For 7 films that contain sulfur the table gives ionisation energy, electron affinity and band gap. The numbers were calculated with LDA, run in SIESTA 5.4.2. We used structures already relaxed with PBE and did not relax them again.

```
crystal,crystal structure,film,ionisation energy (eV),electron affinity (eV),band gap (eV)
LiNbS3(11-20),R3c,6.3 Å,6.21,5.2,1.04
Zn4CdS5(100),I-4m2,3.9 Å,6.21,3.6,2.65
AlInS3(11-20),R3c,6.4 Å,6.19,5.1,1.06
SnS2(001),Fd-3m,7.9 Å,6.13,5.3,0.79
Ag2S(100),Cmcm,9.2 Å,5.99,4.1,1.86
NaS(11-20),P6_3/mmc,6.8 Å,4.03,2.9,1.13
Cd2SeS(11-20),P3m1,6.4 Å,6.20,4.3,1.90
```

As the band gap goes up, the electron affinity mostly goes down. Compare Cd2SeS(11-20) and NaS(11-20). The band gap of Cd2SeS(11-20) is larger (1.90 eV against 1.13 eV), but its electron affinity is larger (4.3 eV against 2.9 eV). The electron affinity spans from NaS(11-20), at 2.9 eV, to SnS2(001), at 5.3 eV.